The table lists mean nearest-neighbour distance and surface energy for 6 films that contain molybdenum. All values were calculated with EAM in LAMMPS.

```
crystal        crystal structure    film  mean nearest-neighbour distance (Å)  surface energy (J/m²)
TiTa4Mo5(110)             P4/mmm   6.8 Å                                 2.74                  2.068
Ta2Mo(001)                  Fmmm   6.8 Å                                 2.75                  2.135
TaWMo(010)                  Fmm2   6.8 Å                                 2.74                  2.253
Ta3Co2Mo(110)               Fmm2   6.4 Å                                 2.57                  2.261
WMo(010)                    Cmmm  11.1 Å                                 2.72                  2.384
W6Mo(110)                   C2/m   8.7 Å                                 2.69                  2.818
```

As a tendency, a larger mean nearest-neighbour distance goes with a lower surface energy. The tendency does not hold for Ta2Mo(001) and TiTa4Mo5(110). Ta2Mo(001) has a larger mean nearest-neighbour distance (2.75 Å vs. 2.74 Å). Its surface energy is nonetheless higher (2.135 J/m² vs. 2.068 J/m²). The largest mean nearest-neighbour distance belongs to Ta2Mo(001). The smallest belongs to Ta3Co2Mo(110).